Listed here are 14 crystals that contain cadmium together with their elastic constant C11 and elastic constant C13. The values were computed with PET-OMat-S in UPET.

```
crystal              C11 (GPa)  C13 (GPa)
HfCd2GeO6 (R3)             324        112
CdAs2O6 (P-31m)            297         61
V2CdC2 (P4mm)              178         41
Mg3CdO4 (P3m1)             158         80
CdCo3O4 (P3m1)             140         92
Mn2CdNi (P4/mmm)           133         88
Be3CdSeS3 (R3m)            117         40
Mg2CdSn2S5 (I4/mmm)        103         26
CdS (wurtzite)              77         37
CdPb3Se2S2 (R-3m)           69         41
ZnCdTe2 (R3m)               61         23
MnCdTe2 (P3m1)              54         23
CdW6PbSe6 (P-6)             42         33
CdPbTe2 (P3m1)              34         20
```

In general, the elastic constant C13 is higher where the elastic constant C11 is higher. Against the tendency, CdAs2O6 shows a higher elastic constant C11 than CdCo3O4 (297 GPa against 140 GPa) together with a lower elastic constant C13 (61 GPa against 92 GPa). The elastic constant C11 ranges from 34 GPa for CdPbTe2 to 324 GPa for HfCd2GeO6. Of the crystals listed, 4 contain oxygen. Their mean elastic constant C11 is 230 GPa, while that of the others is 87 GPa.